### Calculated density of states near the Fermi level and surface energy of films with (100) faces

My calculations with PBEsol in Quantum ESPRESSO gave the density of states near the Fermi level and surface energy of the 11 films with (100) faces shown in the table.

```
crystal         crystal structure    film  DOS within 0.2 eV of the Fermi level (states/eV per atom)  surface energy (J/m²)
CoNiIrSi6(100)               I4mm   5.7 Å                                                       0.38                    1.7
NiPtSi2(100)               Pmn2_1   7.0 Å                                                       0.41                    1.9
ZrHfSi2(100)               Pmn2_1   7.5 Å                                                       0.45                    2.1
Ru2SiC(100)                  P2_1   8.8 Å                                                       0.52                    2.2
Mo2AsP(100)                Pmn2_1   9.8 Å                                                       0.63                    2.0
Co5Si3Ge2(100)               C2/m  17.9 Å                                                       0.64                    0.8
BaFe2AsP(100)                I4mm   3.8 Å                                                       0.77                    1.3
RhTe2(100)                   Pnnm  10.8 Å                                                       0.80                    1.0
CaLi2(100)                 I4/mmm   9.5 Å                                                       0.83                    0.5
CaMnZn2(100)               P4/nmm   8.1 Å                                                       0.84                    0.3
NaPd3(100)                 I4/mmm   3.9 Å                                                       1.04                    0.8
```

I found the highest density of states near the Fermi level for NaPd3(100), at 1.04 states/eV per atom, while the lowest belongs to CoNiIrSi6(100), at 0.38 states/eV per atom. The density of states near the Fermi level and the surface energy mostly move in opposite directions: when the density of states near the Fermi level is higher, the surface energy is usually lower. For Ru2SiC(100) and CoNiIrSi6(100), the relation is reversed. The density of states near the Fermi level of Ru2SiC(100) is higher (0.52 states/eV per atom against 0.38 states/eV per atom), but its surface energy is higher (2.2 J/m² against 1.7 J/m²). I found that Mo2AsP(100) and Co5Si3Ge2(100) are very close in density of states near the Fermi level, with 0.63 states/eV per atom and 0.64 states/eV per atom, while the surface energy is 2.0 J/m² for the first and 0.8 J/m² for the second.